We calculated the effective electron mass and transverse speed of sound of 10 crystals that contain germanium with HSE06 as implemented in the unnamed code, and the values are collected in the table. Whether all of these crystals can actually be made was not addressed by the calculations, and some of them exist only on paper.

| crystal | structure | electron mass (mₑ) | transverse speed of sound (km/s) |
|---|---|---|---|
| TiNiGe | half-Heusler | 0.639 | 3.7 |
| CaGeO3 | cubic perovskite | 0.238 | 5.1 |
| Ge5SnN8 | Pm | 0.246 | 3.7 |
| Si3Ge2SnN8 | Pm | 0.366 | 4.3 |
| Si2Ge3SnN8 | Pm | 0.326 | 4.1 |
| SiGe4SnN8 | Pm | 0.283 | 3.9 |
| ZnGeP2 | P-4m2 | 0.176 | 3.6 |
| Zn3Si2GeP6 | C2 | 0.216 | 3.9 |
| Zn3SiGe2P6 | C2 | 0.195 | 3.8 |
| TiGeN2O | Cc | 1.969 | 3.5 |

No clear relation between the effective electron mass and the transverse speed of sound was found in this table. Of the crystals in the table, TiGeN2O had the largest effective electron mass (1.969 mₑ) and ZnGeP2 the smallest effective electron mass (0.176 mₑ).